### Band gaps of crystals that contain oxygen from calculation

We calculate the band gaps of 6 crystals that contain oxygen with B3PW91, using VASP, and collect the results in the table below. A separate HSE06 relaxation fixed the crystal structures before this step. The column with the mean atomic mass follows from the formula and does not depend on the calculations.

| crystal | band gap (eV) | mean atomic mass (u) |
|---|---|---|
| InCuO2 (R-3m) | 2.080 | 52.6 |
| BaCu2O2 (I4_1/amd) | 3.050 | 59.3 |
| AlAgO2 (R-3m) | 3.208 | 41.7 |
| MgTaVO6 (Cm) | 4.317 | 39.1 |
| BaZrAl2O6 (R32) | 4.913 | 37.9 |
| AlGaO3 (R3c) | 6.142 | 28.9 |

AlGaO3 has the largest band gap in the table, 6.142 eV, and InCuO2 has the smallest, 2.080 eV. Sort the table by mean atomic mass, and the band gap mostly decreases along it. BaCu2O2 and InCuO2 go against the tendency. The mean atomic mass of BaCu2O2 is higher (59.3 u, compared with 52.6 u), and still its band gap is larger: 3.050 eV compared with 2.080 eV. The 3 crystals that contain aluminium have a mean band gap of 4.754 eV. The others average 3.149 eV.